### Computed elastic constant C11, linear thermal expansion coefficient at 300 K, minimum optical phonon frequency and elastic constant C44 of crystals of space group I4/mmm

Let's start with the table. It holds the elastic constant C11, linear thermal expansion coefficient at 300 K, minimum optical phonon frequency and elastic constant C44 of 20 crystals of space group I4/mmm, all computed with PET-OMAD-S in UPET.

| crystal | C11 (GPa) | linear thermal expansion at 300 K (×10⁻⁶/K) | min. optical phonon at Γ (cm⁻¹) | C44 (GPa) |
|---|---|---|---|---|
| Ti2VC3 | 465 | 6 | 232.2 | 131 |
| WMo2 | 435 | 5 | 155.6 | 92 |
| Sc2GaN3 | 409 | 11 | 84.3 | 164 |
| TaNi3 | 326 | 10 | 165.7 | 132 |
| TiW2 | 306 | 6 | 163.5 | 63 |
| MoGe2 | 305 | 10 | 187.1 | 126 |
| LuRu2Si2 | 254 | 8 | 79.0 | 54 |
| TaSi2 | 239 | 8 | 263.1 | 144 |
| TaAs2 | 236 | 12 | 136.3 | 73 |
| LaRu2As2 | 226 | 17 | 88.8 | 53 |
| ScCu2Si2 | 192 | 12 | 128.9 | 66 |
| BaFe2P2 | 183 | 15 | 99.9 | 52 |
| Al3Mo2 | 180 | 9 | 135.1 | 77 |
| HfAu2 | 178 | 11 | 104.0 | 62 |
| Hf2Cd | 162 | 25 | 86.3 | 60 |
| SrPd2Si2 | 153 | 14 | 110.3 | 59 |
| SrAu2Si2 | 150 | 17 | 56.5 | 54 |
| KRh2P2 | 148 | 17 | 109.9 | 24 |
| Al3Cu | 130 | 15 | 97.5 | 22 |
| SrCu2Se2 | 117 | 28 | 80.7 | 16 |

Roughly speaking, the crystals with the higher elastic constant C11 are the ones with the smaller linear thermal expansion coefficient at 300 K, though there are exceptions. Sc2GaN3 and TaSi2 go against the trend. Sc2GaN3 has the higher elastic constant C11 of the two (409 GPa versus 239 GPa), but its linear thermal expansion coefficient at 300 K of 11 ×10⁻⁶/K is larger than the 8 ×10⁻⁶/K we get for TaSi2. Look also at TaAs2 and Al3Mo2. Here TaAs2 has the higher elastic constant C11, 236 GPa against 180 GPa, while its linear thermal expansion coefficient at 300 K, at 12 ×10⁻⁶/K, is larger than that of Al3Mo2, which is 9 ×10⁻⁶/K. Group the crystals into those that contain strontium, 3 of them, and the others. The mean linear thermal expansion coefficient at 300 K is 20 ×10⁻⁶/K for the first group and 12 ×10⁻⁶/K for the second. Of all the crystals here, SrCu2Se2 has the largest linear thermal expansion coefficient at 300 K, at 28 ×10⁻⁶/K, and WMo2 has the smallest, at 5 ×10⁻⁶/K.